Mean nearest-neighbour distance, density and formation energy for crystals that contain oxygen: calculated values

We computed mean nearest-neighbour distance, density and formation energy with PBEsol in Quantum ESPRESSO 7.5 for 14 crystals that contain oxygen, and the table gives the results.

| crystal | structure | mean nearest-neighbour distance (Å) | density (g/cm³) | formation energy (eV/atom) |
|---|---|---|---|---|
| MgSnO2 | R-3m | 2.2484 | 5.8 | −1.6995 |
| Ca2ZnCoSi4O12 | C2 | 1.7332 | 3.8 | −2.6123 |
| NiO | P4_2/mmc | 1.8633 | 6.5 | −0.9106 |
| MgZr2O5 | Cmcm | 2.0227 | 4.4 | −3.3073 |
| HfTi2O6 | I4/mmm | 2.0999 | 7.1 | −3.1013 |
| Ba2CdHgO4 | P4/mmm | 2.2238 | 6.7 | −1.6642 |
| MgZn2O3 | P3m1 | 1.9682 | 4.8 | −1.8619 |
| NaAgO | P-43m | 2.3817 | 5.6 | −0.5095 |
| KInH2O2 | Pm | 1.4675 | 4.2 | −1.1104 |
| SrTiSnPbO6 | Pmmm | 2.1317 | 7.3 | −2.3412 |
| Sc2AlInO6 | P-6m2 | 1.9953 | 4.7 | −2.8783 |
| MgZnO2 | R3m | 1.9677 | 4.3 | −2.0611 |
| TiSiO4 | I4_1md | 1.7907 | 4.3 | −2.8947 |
| KSrZrNbO6 | P4_2/mmc | 2.1679 | 5.0 | −2.9982 |

If you compare crystals two at a time, the one with the higher density mostly also has the larger mean nearest-neighbour distance. The tendency does not hold for NiO and MgZr2O5. The density is 6.5 g/cm³ for NiO and 4.4 g/cm³ for MgZr2O5, while the mean nearest-neighbour distance is 1.8633 Å and 2.0227 Å respectively, so the mean nearest-neighbour distance of NiO is smaller. A mean density of 4.3 g/cm³ holds for the 3 crystals that contain zinc, while the rest average 5.6 g/cm³.